### A table of band gap and volume per atom for crystals of space group R3

Calculations with PBE in VASP 6.6.1 supply the band gap and volume per atom of 9 crystals of space group R3, which the following table sets side by side. Unlike the other columns, the mean atomic mass needs no calculation beyond the formula itself.

```
crystal	band gap (eV)	mean atomic mass (u)	volume per atom (Å³)
TiAl3O6	0.0	22.5	9.30
Ti2ZnCuO6	0.0	32.1	10.56
CoNi2TeO6	0.0	40.0	10.76
Ni8Si7Ge	0.0	46.2	11.76
HfTiCd2O6	2.2	54.7	12.93
LaGaIn2O6	1.8	53.4	13.15
ScGaBi2O6	3.0	62.9	13.37
Ta3CoW2Mo3	0.0	139.7	16.17
Au4SnSb	0.0	171.4	21.21
```

Where the volume per atom is larger, the mean atomic mass tends to be higher too. Compare LaGaIn2O6 with HfTiCd2O6. The volume per atom is larger for LaGaIn2O6, 13.15 Å³ against 12.93 Å³, and still the mean atomic mass of LaGaIn2O6 is lower: 53.4 u against 54.7 u. Among the crystals, 6 contain oxygen. Their mean volume per atom is 11.68 Å³, against 16.38 Å³ for all the others. Whether every one of these crystals can be made is a question such calculations leave open. Some exist only on paper.